**Elastic constant C12, shear modulus and Poisson's ratio of crystals that contain molybdenum**

The table below lists elastic constant C12, shear modulus and Poisson's ratio for 9 crystals that contain molybdenum, calculated with PBEsol in the unnamed code.

```
crystal,C12 (GPa),shear modulus (GPa),Poisson's ratio
NiMo3 (Cu3Au type),238,86.85,0.351
Pd3Mo (I4/mmm),212,104.82,0.312
TiMo2SiC4 (P3m1),192,54.37,0.381
Mo2N (P-31m),178,137.96,0.313
NbMoSiC (P-6m2),158,110.36,0.296
TiNbMo2 (F-43m),152,59.12,0.371
LiTa2Mo (Heusler),145,41.27,0.390
Zr3Mo2 (R-3m),119,50.13,0.338
TaWMoAs3 (R3),117,112.95,0.264
```

Crystals with a higher shear modulus tend to have a lower Poisson's ratio, though not in every case. The tendency does not hold for Mo2N and NbMoSiC. Although Mo2N has the higher shear modulus, 137.96 GPa compared with 110.36 GPa, its Poisson's ratio of 0.313 is higher than the 0.296 of NbMoSiC. The highest Poisson's ratio in the table belongs to LiTa2Mo (0.390), the lowest to TaWMoAs3 (0.264).